**Density of states near the Fermi level and outward shift of the neighbours results for point defects in crystals that contain tantalum**

Calculations with PBE in VASP were carried out for 15 point defects in crystals that contain tantalum. The table lists the resulting density of states near the Fermi level and outward shift of the neighbours.

| crystal | crystal structure | defect | DOS within 0.4 eV of the Fermi level (states/eV per atom) | mean outward shift of neighbours (Å) |
|---|---|---|---|---|
| ZrTa4C5 | C2/m | Ta vacancy (site 1 of 2), cell of 29 atoms | 0.251 | 0.06 |
| HfTa4C5 | Immm | Ta vacancy (site 1 of 2), cell of 29 atoms | 0.256 | 0.04 |
| HfTa2NbC4 | Cmmm | Hf vacancy, cell of 31 atoms | 0.282 | 0.02 |
| TiTaNb2C4 | P2/m | Nb vacancy (site 1 of 2), cell of 31 atoms | 0.283 | 0.04 |
| ZrTa5C6 | P-3m1 | C vacancy (site 2 of 3), cell of 35 atoms | 0.295 | 0.11 |
| Hf2TaNbN4 | P3m1 | Nb vacancy, cell of 31 atoms | 0.309 | 0.07 |
| TaC | rock salt | Ta vacancy, cell of 31 atoms | 0.319 | 0.02 |
| TiTaNbAl9 | Fmm2 | Al vacancy (next to 8 Al, 2 Ta and 2 Ti), cell of 35 atoms | 0.393 | -0.05 |
| Ta8C5 | R-3m | Ta vacancy (3-fold site), cell of 25 atoms | 0.433 | 0.02 |
| Ta2NbVO8 | Cmm2 | O vacancy (site 2 of 4), cell of 23 atoms | 0.434 | -0.06 |
| TiTaAl4 | Amm2 | Al vacancy (site 2 of 4), cell of 35 atoms | 0.454 | -0.04 |
| ScTaRu2Si2 | Pmn2_1 | Ru-on-Ta antisite, cell of 24 atoms | 0.566 | -0.03 |
| TaNb2WC2 | P3m1 | C vacancy (next to 3 Nb and 3 W), cell of 23 atoms | 0.569 | 0.01 |
| Ta5AuS | F-43m | S vacancy, cell of 27 atoms | 0.614 | -0.09 |
| TaRu3 | Cu3Au type | Ru vacancy, cell of 31 atoms | 1.117 | -0.02 |

The C vacancy in ZrTa5C6 came out with the largest outward shift of the neighbours, 0.11 Å. At the other end, the S vacancy in Ta5AuS gave -0.09 Å. Crystals with a higher density of states near the Fermi level generally had a smaller outward shift of the neighbours.

The trend did not hold for the C vacancy in TaNb2WC2 compared with the Al vacancy in TiTaNbAl9. Although the C vacancy in TaNb2WC2 had the higher density of states near the Fermi level (0.569 states/eV per atom versus 0.393 states/eV per atom), its outward shift of the neighbours (0.01 Å) was larger than that of the Al vacancy in TiTaNbAl9 (-0.05 Å). Averaged over the 8 crystals that contain carbon, the outward shift of the neighbours was 0.04 Å. For the rest it was -0.03 Å.